This data set lists the formation energy and mean nearest-neighbour distance of 9 crystals of three elements, all calculated with LDA in SIESTA.

| crystal | formation energy (eV/atom) | mean nearest-neighbour distance (Å) |
|---|---|---|
| Ru3WO8 (P2/m) | −1.74 | 1.9224 |
| Mg3SnO (Pm-3m) | −1.25 | 2.3397 |
| HfRuB (P-62m) | −0.82 | 2.3727 |
| NiRuSi2 (Pmn2_1) | −0.65 | 2.3152 |
| LiAuGe (P6_3/mmc) | −0.40 | 2.6428 |
| Ga3SbAs2 (Cm) | −0.24 | 2.4745 |
| YMn2Al3 (P6/mmm) | −0.24 | 2.5875 |
| In2NiAu (P2/m) | −0.16 | 2.6388 |
| GeSb2Te4 (R3m) | −0.11 | 2.9741 |

- The formation energy ranges from −1.74 eV/atom for Ru3WO8 up to −0.11 eV/atom for GeSb2Te4.
- As a rule, though not without exceptions, the crystals whose formation energy is higher are also those whose mean nearest-neighbour distance is larger.
- Set against LiAuGe, Ga3SbAs2 breaks the pattern: with −0.24 eV/atom its formation energy is higher than the −0.40 eV/atom of LiAuGe, but with 2.4745 Å its mean nearest-neighbour distance is smaller than the 2.6428 Å of LiAuGe.
- For the 3 crystals that contain ruthenium, the mean formation energy comes to −1.07 eV/atom, against −0.40 eV/atom for the other entries.